Computed mean nearest-neighbour distance, electron affinity, surface energy and ionisation energy in a set of films with (100) faces

This table holds calculated mean nearest-neighbour distance, electron affinity, surface energy and ionisation energy for 10 films with (100) faces. The method was PBEsol, and the program Quantum ESPRESSO.

```
crystal,crystal structure,film,mean nearest-neighbour distance (Å),electron affinity (eV),surface energy (J/m²),ionisation energy (eV)
YOF(100),P4/nmm,9.5 Å,2.2258,1.2,1.1,4.95
ZrO2(100),P4_2/nmc,10.8 Å,2.0255,2.4,1.2,5.79
LaTeF(100),P4/nmm,6.4 Å,2.7203,3.3,0.8,4.21
InCd2CuS4(100),I-42m,8.5 Å,2.3693,4.0,0.9,4.94
Si3Ge2C(100),I-4m2,3.6 Å,2.0759,4.2,0.9,4.32
HfMoO5(100),Pmn2_1,3.8 Å,1.8530,4.3,0.4,6.79
TiSiO4(100),C2/m,8.9 Å,1.7848,4.4,1.1,5.82
VBS4(100),I-4,10.1 Å,1.9409,5.1,0.3,5.25
AlGaInN3(100),C2/m,15.0 Å,2.0393,6.5,2.2,6.54
WO3(100),P4/ncc,10.5 Å,1.7817,7.1,0.9,8.62
```

No clear connection between the surface energy and the ionisation energy is apparent in these data. The surface energy ranges from 0.3 J/m² for VBS4(100) to 2.2 J/m² for AlGaInN3(100).